This section turns to 14 crystals of space group Pmm2, whose density, mean nearest-neighbour distance and density of states near the Fermi level were computed with PBE as implemented in GPAW 26.7.0 and are listed in the table that follows.

```
crystal	density (g/cm³)	mean nearest-neighbour distance (Å)	DOS within 0.2 eV of the Fermi level (states/eV per atom)
Zn3Pt3Sn2	11.9	2.672	0.3
CuRu3	11.3	2.610	1.2
ZrHf2TiN4	10.1	2.228	0.4
Ag5PdSn2	9.8	2.902	0.3
Ta3NbSi4	9.6	2.670	0.4
HfTa2VSi4	9.2	2.630	0.5
ZrTaSiGe	8.8	2.677	0.4
HfTaNb2Si4	8.3	2.632	0.5
HfTi2TaSi4	7.4	2.606	0.6
Ti3Zn	5.3	2.812	1.1
Ti2CN	4.9	2.180	0.8
ZnGeSeS	4.9	2.481	0.1
CdSnSeS	4.5	2.672	0.2
NaLaAl2Ge2	4.2	2.742	0.4
```

No clear relation between the mean nearest-neighbour distance and the density of states near the Fermi level emerges from these results. Of all the crystals listed, Ag5PdSn2 shows the largest mean nearest-neighbour distance (2.902 Å), while the smallest mean nearest-neighbour distance belongs to Ti2CN (2.180 Å). A close match in mean nearest-neighbour distance does not guarantee a similar density of states near the Fermi level: CuRu3 and HfTaNb2Si4, with 2.610 Å and 2.632 Å, have a density of states near the Fermi level of 1.2 states/eV per atom and 0.5 states/eV per atom respectively.

PBE usually gives volumes slightly larger than measured, and so densities that are slightly too low.